Crystals that contain sulfur: mean nearest-neighbour distance, maximum zone-centre phonon frequency without LO shift, band gap and density

The data cover 11 crystals that contain sulfur. For each one the table gives the mean nearest-neighbour distance, maximum zone-centre phonon frequency without LO shift, band gap and density. We calculated them with PBEsol, using the unnamed plane-wave code.

```
crystal    structure  mean nearest-neighbour distance (Å)  max. phonon at Γ, no LO shift (cm⁻¹)  band gap (eV)  density (g/cm³)
ZnBeS2        Pmc2_1                                2.154                                 581.9           3.12             3.47
Zn3CdS4         P3m1                                2.339                                 341.4           1.52             4.42
Zn2InCuS4      I-42m                                2.313                                 334.6           0.78             4.55
Sn2SeS3         R-3m                                2.597                                 307.3           0.63             4.76
Pb3TeSeS        P3m1                                3.037                                 189.1           0.33             8.20
ScGa2InS6       Imm2                                2.395                                 426.7           0.21             3.87
Zn5PbTe5S       P3m1                                2.585                                 292.1           0.19             5.83
Sn4TeS3         R-3m                                2.910                                 218.8           0.00             5.72
TaVS5            P-1                                2.254                                 443.5           0.00             5.09
Ni2SeS         P-6m2                                2.390                                 242.0           0.00             6.90
Hg6SeS5         P3m1                                2.553                                 279.4           0.00             7.70
```

- Mean band gap: 1.40 eV for the 4 crystals that contain zinc, 0.17 eV for the others.
- As a rule of thumb, a larger band gap comes with a lower density in this table. Some crystals do not follow it.
- Pb3TeSeS is an exception. Its band gap is larger than that of TaVS5 (0.33 eV against 0.00 eV). Yet its density is higher: 8.20 g/cm³ against 5.09 g/cm³.